## Values of formation energy, Young's modulus and volume per atom in a set of crystals of space group P3m1

For 8 crystals of space group P3m1, the formation energy, Young's modulus and volume per atom were calculated with r2SCAN+rVV10 using VASP, and the results are collected below. The mean atomic mass was obtained from the formula of each crystal, not calculated.

\begin{tabular}{lrrrr}
\hline
crystal & formation energy (eV/atom) & Young's modulus (GPa) & volume per atom (Å³) & mean atomic mass (u) \\
\hline
NiH2O2 & -0.890 & 30 & 7.9 & 19 \\
PtSnS4 & -0.545 & 66 & 21.2 & 74 \\
GeSeS & -0.238 & 61 & 21.4 & 61 \\
WSnSe2S2 & -0.404 & 66 & 21.9 & 87 \\
PtTeSe & -0.429 & 86 & 22.7 & 134 \\
ZrHfSeS3 & -1.798 & 63 & 23.2 & 74 \\
HfSeS & -1.720 & 63 & 23.7 & 97 \\
Ge3Te2Se & -0.081 & 66 & 25.6 & 92 \\
\hline
\end{tabular}

Across the table, a higher Young's modulus and a higher mean atomic mass generally occur together. Exceptions exist. One is PtSnS4, whose Young's modulus of 66 GPa is higher than the 63 GPa of HfSeS, while its mean atomic mass of 74 u is lower than the 97 u of HfSeS. PtTeSe has the highest Young's modulus (86 GPa) and NiH2O2 the lowest Young's modulus (30 GPa).